## A data brief on point defects in crystals that contain phosphorus: distance to the site's neighbours and change in volume per atom

We calculated the distance to the site's neighbours and change in volume per atom of 7 point defects in crystals that contain phosphorus with PET-OMat-S+D3(BJ), using UPET. The results are summarized in the table.

| crystal | crystal structure | defect | mean distance to neighbours (Å) | change in volume (%) |
|---|---|---|---|---|
| AlInP2 | Cm | Pb-doped, cell of 32 atoms | 2.615 | 2.16 |
| AlGa4P5 | R3m | Si-doped, cell of 30 atoms | 2.379 | 0.96 |
| In3SbP2 | P3m1 | Te-doped, cell of 24 atoms | 2.866 | 0.54 |
| ZnCdSi2P4 | I-4 | Ga-doped, cell of 40 atoms | 2.392 | 0.14 |
| BaPCl | Cc | 12.5% S, −3% biaxial strain in the (001) plane | 2.105 | −0.28 |
| SnP2O6 | R3 | 12.5% Si | 1.631 | −1.35 |
| BPS4 | I222 | 25% Ge, +2.4% biaxial strain in the (001) plane | 2.215 | −1.44 |

Of all entries, BPS4 with 25% Ge shows the smallest change in volume per atom, −1.44 %, while Pb-doped AlInP2 shows the largest, 2.16 %. Crystals with a larger distance to the site's neighbours tend to have a larger change in volume per atom as well. One exception is Te-doped In3SbP2. Its distance to the site's neighbours of 2.866 Å is larger than the 2.615 Å of Pb-doped AlInP2, but its change in volume per atom, 0.54 %, is smaller than that of Pb-doped AlInP2, 2.16 %.